This brief covers 11 crystals of space group I4/mmm. Their density and volume per atom, as listed in the table, were calculated with PBEsol in the unnamed code. The values of mean atomic mass derive from the composition, not from the calculations.

```
crystal	mean atomic mass (u)	density (g/cm³)	volume per atom (Å³)
NbH	46.96	7.91	9.86
Ni	58.69	9.28	10.50
ZrO2	41.07	6.28	10.86
Cu	63.55	9.27	11.38
Mo	95.95	10.27	15.51
W	183.84	19.04	16.03
Ag	107.87	10.61	16.88
Mg	24.30	1.79	22.54
Hg	200.59	13.94	23.89
In	114.82	7.46	25.55
K	39.10	0.93	70.20
```

Within this set, the volume per atom shows no consistent dependence on the mean atomic mass. The largest volume per atom in the table belongs to K (70.20 Å³). The smallest belongs to NbH (9.86 Å³).